Listed here are volume per atom and minimum direct gap for 18 crystals of space group I4/mmm. They were obtained from calculations with VASP 6.6.1 at the SCAN level. Unlike the other columns, the mean atomic mass is obtained from the formula and not computed.

| crystal | mean atomic mass (u) | volume per atom (Å³) | minimum direct gap (eV) |
|---|---|---|---|
| Ba4Sb2O | 115.5 | 36.34 | 0.9 |
| Sb2SeO2 | 70.9 | 16.80 | 1.2 |
| Sr4Sb2O | 87.1 | 30.64 | 1.4 |
| Bi2SeO2 | 105.8 | 18.56 | 1.7 |
| Ba3In2O6 | 67.1 | 17.31 | 1.9 |
| Ta2O5 | 63.1 | 18.68 | 2.1 |
| Ba2TiO4 | 55.2 | 15.39 | 2.4 |
| CaC2 | 21.4 | 15.92 | 2.7 |
| BaO2 | 56.4 | 16.51 | 2.8 |
| BaTa2Bi2O9 | 75.8 | 13.62 | 2.8 |
| Ta2PbBi2O9 | 80.8 | 13.41 | 3.0 |
| Ba2SnO4 | 65.3 | 16.39 | 3.7 |
| Ba2ZrO4 | 61.4 | 17.01 | 3.8 |
| Sr2SnO4 | 51.1 | 14.84 | 3.9 |
| Ba2HfO4 | 73.9 | 16.61 | 4.0 |
| Ca2GeO4 | 31.0 | 11.71 | 4.3 |
| Sr2HfO4 | 59.7 | 15.04 | 4.4 |
| Sr3Hf2O7 | 61.0 | 14.48 | 4.4 |

At the upper end of the volume per atom range is Ba4Sb2O with 36.34 Å³. At the lower end is Ca2GeO4 with 11.71 Å³. Crystals with a larger volume per atom tend to have a smaller minimum direct gap, though not in every case. The tendency does not hold for Ba2ZrO4 compared with Ba2TiO4. With a larger volume per atom (17.01 Å³, against 15.39 Å³ for Ba2TiO4), Ba2ZrO4 has a larger minimum direct gap, 3.8 eV against 2.4 eV. Sb2SeO2 (volume per atom 16.80 Å³) and BaO2 (volume per atom 16.51 Å³) are nearly matched in volume per atom. Their minimum direct gaps, 1.2 eV and 2.8 eV, are not. Splitting the table by whether the crystals contain antimony gives mean volumes per atom of 27.93 Å³ for those 3 crystals and 15.70 Å³ for the others. The volume per atom shows no steady trend along Ba2TiO4 15.39 Å³, Ba2ZrO4 17.01 Å³, Ba2HfO4 16.61 Å³.